Using VASP at the PBE level, we have calculated the densities of 10 crystals of space group Fm-3m that contain lithium. The results are collected in the table below. The mean atomic mass listed in the table is obtained from the composition alone and not from the calculations.

```
crystal,density (g/cm³),mean atomic mass (u)
Li3SiS6,2.0,24.13
LiAu6,15.2,169.82
Li6NbBe2,1.8,16.95
Li3Hg,5.3,55.35
Li3Dy,3.3,45.83
LiZn3,5.9,50.77
Li6Ru,2.1,20.39
LiGe6As8,4.0,69.47
LiH3,0.8,2.49
Li,0.5,6.94
```

The highest density in the table belongs to LiAu6 (15.2 g/cm³), and the lowest to Li (0.5 g/cm³). On the whole, the data show a positive tendency, with a higher density mostly found alongside a higher mean atomic mass. LiGe6As8 and LiZn3 run counter to this tendency. The mean atomic mass of LiGe6As8 (69.47 u) exceeds that of LiZn3 (50.77 u), whereas the density of LiGe6As8 (4.0 g/cm³) is lower than that of LiZn3 (5.9 g/cm³). LiGe6As8 has the heavier atoms yet the lower density, a result attributable to its volume per atom of 28.57 Å³, compared with 14.35 Å³ for LiZn3.

Volumes obtained with PBE tend to exceed experimental values slightly, so the corresponding densities are somewhat underestimated.